Table of density, formation energy and band gap for crystals that contain oxygen

Each row gives the calculated density, formation energy and band gap for one of 9 crystals that contain oxygen. The calculations used PBE, run in Quantum ESPRESSO 7.5.

```
crystal     structure  density (g/cm³)  formation energy (eV/atom)  band gap (eV)
La3YZr4O14       R-3m              5.8                       -3.50          3.721
La2O3            R-3c              6.0                       -3.37          3.789
BaTi2PbO6        I4mm              6.3                       -2.71          2.165
Zr2GeO6          C222              2.9                       -2.67          4.517
KTi2BiO6         Amm2              5.7                       -2.42          2.575
WMoO5            Amm2              6.3                       -1.99          0.000
TiFe2BiO6          R3              6.5                       -1.67          0.000
Ga6BiPO14         R3m              5.5                       -1.61          0.896
InCoO3       P6_3/mmc              6.5                       -1.18          0.000
```

Where the band gap is larger, the density is mostly lower. An exception is La2O3. With a larger band gap than Ga6BiPO14 (3.789 eV and 0.896 eV), it has the higher density (6.0 g/cm³ and 5.5 g/cm³).